# Minimum direct gaps of crystals of space group Imm2 that contain selenium

For 9 crystals of space group Imm2 that contain selenium I computed the minimum direct gaps with GLLB-SC. The calculations were carried out in GPAW, and the table summarizes the results. For the geometries, I used structures relaxed beforehand with a different method, PBEsol. Unlike the other columns, the mean atomic mass is not a result of the calculations but is fixed by the formula. The present results do not establish that every crystal considered here can be synthesized. Some of them are known only from calculations.

| crystal | minimum direct gap (eV) | mean atomic mass (u) |
|---|---|---|
| MgZn2Te2Se | 2.24 | 81.54 |
| Cd5TeSe2S2 | 1.07 | 91.17 |
| SnPb2TeSe2 | 0.29 | 136.44 |
| Sc2GeTe2Se2 | 1.06 | 82.24 |
| Cd5SeS4 | 2.02 | 76.93 |
| Zn2BeSeS2 | 4.26 | 47.14 |
| MgZn2SeS2 | 3.77 | 49.69 |
| Mg2HgTe2Se | 1.99 | 97.23 |
| ZnCd2SeS2 | 2.31 | 72.22 |

I find the largest minimum direct gap for Zn2BeSeS2 (4.26 eV) and the smallest minimum direct gap for SnPb2TeSe2 (0.29 eV). As a rule, though not without exception, a crystal with a higher mean atomic mass has a smaller minimum direct gap here.

The trend breaks down for Mg2HgTe2Se relative to Sc2GeTe2Se2. Its mean atomic mass is higher, at 97.23 u against 82.24 u, but its minimum direct gap is larger, at 1.99 eV against 1.06 eV. Averaged over the 4 crystals that contain zinc, the minimum direct gap is 3.15 eV. For the other crystals the mean is 1.29 eV.